This table lists the band gap on the k-point mesh and net spin moment per atom of 20 crystals that contain oxygen, which I calculated with r2SCAN in VASP. The geometries were relaxed with PBE+U in a separate step before I ran these calculations. A gap below 0.1 eV counts as zero. The mean atomic mass is not a result of the calculations. It follows directly from each formula.

```
crystal              gap on the k-point mesh (eV)  mean atomic mass (u)  net moment per atom (μB)
VMnCr2O8 (C2/m)                               0.2                    28                     0.667
RbLaV2O7 (P4/mmm)                             0.5                    40                     0.000
Ca4Cr6CoO16 (I-4m2)                           0.3                    29                     0.185
Ba2NiSe3O9 (P-1)                              2.7                    48                     0.134
SrLa2Fe2O7 (I4mm)                             1.6                    49                     0.000
LiLaMnO4 (P4/nmm)                             0.3                    38                     0.429
CaCr2O4 (Pnma)                                2.1                    30                     0.000
Rb2Cr2Al2O7 (P-3m1)                           1.5                    34                     0.000
Sr2LuFeO5 (Ima2)                              2.3                    54                     0.000
MnPd2O4 (I4_1/amd)                            0.0                    47                     0.429
CsVO3 (Pbcm)                                  3.2                    46                     0.000
Cr2SnO4 (Ama2)                                0.0                    41                     0.857
VMn2CrO6 (P2_1/m)                             0.2                    31                     0.700
Zn2Cr3SbO8 (C2/m)                             0.4                    38                     0.214
Sr2MnInO5 (Ima2)                              1.0                    47                     0.000
Fe2B2O5 (P-1)                                 0.7                    24                     0.445
BaV3O8 (P2_1/m)                               1.0                    35                     0.083
SrCa3Mn2O8 (P4mm)                             1.1                    32                     0.000
VSbO3F (P2_1/c)                               1.3                    40                     0.167
Cr2Al4O9 (Pbam)                               1.8                    24                     0.400
```

Crystals with a larger band gap on the k-point mesh mostly have a smaller net spin moment per atom. Against this tendency, the net spin moment per atom of Cr2Al4O9 (0.400 μB) is larger than that of RbLaV2O7 (0.000 μB), although Cr2Al4O9 has a larger band gap on the k-point mesh (1.8 eV against 0.5 eV). I split the table into the 4 crystals that contain strontium and the others. The mean net spin moment per atom is 0.000 μB for the first group and 0.294 μB for the second.